Here we list 9 crystals of four elements together with their minimum direct gaps. The values are results of HSE06 calculations that we run in VASP 6.6.1. We take the structures from an earlier relaxation with r2SCAN. The mean atomic mass needs no calculation, since the formula fixes it.

```
crystal      structure  minimum direct gap (eV)  mean atomic mass (u)
Zn6TeSeS4         P3m1                      1.2                  60.6
Mg2ZrTiO6       P4/mmm                      2.4                  28.4
ZrHf2TiO8         Immm                      4.3                  52.0
Mg2Zn2CdTe5       Imm2                      2.2                  93.0
TaVBi2O8          P2/c                      3.8                  64.8
CaSn2PbO6       P4/mmm                      4.3                  58.1
Zn2Cd2TeS3         R3m                      0.5                  72.4
YSc2In2N5          R3m                      2.8                  47.8
BaSrHf2O6       P4/mmm                      5.5                  67.8
```

For minimum direct gap, the values run between 0.5 eV for Zn2Cd2TeS3 and 5.5 eV for BaSrHf2O6. Sorting by minimum direct gap does not bring the mean atomic mass values into any clear order.

Calculations of this kind do not show whether all of these crystals can be made, and some of them exist only on paper.